## Notes on densities of states near the Fermi level of crystals of three elements

This table holds the densities of states near the Fermi level of 16 crystals of three elements, calculated with PBEsol in CP2K. The geometries come from an earlier relaxation with r2SCAN. The mean atomic mass needs no calculation beyond the formula itself.

```
crystal            DOS within 0.2 eV of the Fermi level (states/eV per atom)  mean atomic mass (u)
PdRuGe (P4/nmm)                                                         1.28                    93
Cr2GeC (P6_3/mmc)                                                       0.99                    47
In2Ni3Ag (P6/mmm)                                                       0.81                    86
V5CN4 (R-3m)                                                            0.78                    32
NbNiGe (P6_3mc)                                                         0.61                    75
LaPd2Ge2 (I4/mmm)                                                       0.54                    99
YPt2Ge2 (P4/nmm)                                                        0.54                   125
AgPtW2 (Pmm2)                                                           0.51                   168
TiTaSi4 (Amm2)                                                          0.44                    57
TaAl3Ag2 (P4mm)                                                         0.44                    80
Pt4SiGe (P-6m2)                                                         0.41                   147
TaSiGe (Fdd2)                                                           0.27                    94
BaPt4Si4 (I4/m)                                                         0.27                   114
Co2PdSi6 (P-3m1)                                                        0.25                    44
ScTaC2 (Pmmn)                                                           0.14                    62
Ga2AsN (Pmn2_1)                                                         0.04                    57
```

Set side by side, the densities of states near the Fermi level and mean atomic masses of these crystals show no clear pattern. I get the highest density of states near the Fermi level for PdRuGe, at 1.28 states/eV per atom, and the lowest density of states near the Fermi level for Ga2AsN, at 0.04 states/eV per atom.